### Minimum direct gap and mean nearest-neighbour distance for a set of crystals that contain tellurium

In this exercise we work with 15 crystals that contain tellurium, whose minimum direct gap and mean nearest-neighbour distance were computed at the optB88-vdW level in SIESTA.

\begin{tabular}{lrrr}
\hline
crystal & structure & minimum direct gap (eV) & mean nearest-neighbour distance (Å) \\
\hline
K2Te & antifluorite & 2.2 & 3.5178 \\
SrTe & rock salt & 2.8 & 3.3435 \\
PbTe & NiAs type & 0.4 & 3.3173 \\
Na2Te & antifluorite & 2.2 & 3.1548 \\
Pb2SbAsTe5 & P3m1 & 0.3 & 3.1322 \\
Pb4TeSeS2 & P2/m & 0.5 & 3.0602 \\
GeTe & rock salt & 0.5 & 3.0544 \\
Sb2Te2ICl & P3m1 & 0.6 & 3.0507 \\
Li2Te & antifluorite & 3.2 & 2.8413 \\
GeTe & wurtzite & 1.3 & 2.8309 \\
AuTeI & P2\_1/c & 0.5 & 2.7574 \\
ScRhTe & half-Heusler & 0.4 & 2.7484 \\
ZnTe & zinc blende & 0.9 & 2.6624 \\
Mg5TeSe2S2 & I-4m2 & 2.2 & 2.5706 \\
Al4Te2SeS & P3m1 & 1.2 & 2.5574 \\
\hline
\end{tabular}

No clear connection between minimum direct gap and mean nearest-neighbour distance can be read from these values. At the top of the range stands K2Te, with a mean nearest-neighbour distance of 3.5178 Å. At the bottom stands Al4Te2SeS, with 2.5574 Å. Going down a group for a single element gives the series Li2Te 2.8413 Å, Na2Te 3.1548 Å, K2Te 3.5178 Å, along which the mean nearest-neighbour distance increases at every step.